The table lists band gaps for 14 crystals of three elements, calculated with G0W0@PBEsol in VASP. All structures were relaxed with PBEsol before these calculations. The formula alone fixes the mean atomic mass, so no calculation enters that column.

```
crystal                    band gap (eV)  mean atomic mass (u)
BaPtO3 (P6_3mc)                      3.6                  76.1
NaYSe2 (R-3m)                        3.0                  67.5
LiAlH4 (I4_1/a)                      5.5                   6.3
Mg3CdS4 (P-43m)                      4.1                  39.2
HfTi3O8 (P2/m)                       3.5                  37.5
In2SeS (Pmn2_1)                      1.1                  85.2
BaMg2P2 (P-3m1)                      1.8                  49.6
Mg2SeS (P-4m2)                       4.2                  39.9
GaBN2 (R3m)                          4.1                  27.1
CsKCl2 (R-3m)                        7.6                  60.7
BaTiO3 (cubic perovskite)            3.2                  46.6
CsRbO (half-Heusler)                 2.7                  78.1
Al2InSb3 (I-4m2)                     1.4                  89.0
Ga2HgS4 (I-4)                        2.6                  66.9
```

At the top in band gap stands CsKCl2 with 7.6 eV, at the bottom In2SeS with 1.1 eV. Across the table, mean atomic masses and band gaps mostly move in opposite directions.

Exceptions exist, among them CsKCl2 and HfTi3O8. The mean atomic mass of CsKCl2 is higher (60.7 u versus 37.5 u), while its band gap is larger (7.6 eV versus 3.5 eV). Another case: BaPtO3 shows a higher mean atomic mass than BaMg2P2 does (76.1 u and 49.6 u), and still its band gap, at 3.6 eV, is larger than the 1.8 eV of BaMg2P2.